For each of 6 point defects in crystals that contain iron, the following table gives the maximum atomic spin moment and density of states near the Fermi level as calculated with LDA in GPAW. The geometries used here come from an earlier relaxation with r2SCAN.

```
crystal     crystal structure                               defect  max. spin moment of an atom (μB)  DOS within 0.4 eV of the Fermi level (states/eV per atom)
NbFeF6                  Fm-3m  Fe-on-Nb antisite, cell of 32 atoms                               3.9                                                       0.57
Fe3Ge                   Fm-3m           Si-doped, cell of 32 atoms                               2.5                                                       0.97
ZrFe2             cubic Laves         Zr vacancy, cell of 23 atoms                               1.9                                                       1.06
TiFe2Sn               Heusler         Sn vacancy, cell of 31 atoms                               1.6                                                       1.06
GaFe3                   Fm-3m           Zn-doped, cell of 32 atoms                               2.3                                                       1.07
MnFeCo3Ni3               P4mm                             16.7% Pd                               2.7                                                       1.34
```

Comparing the maximum atomic spin moment with the density of states near the Fermi level across the table reveals no systematic trend.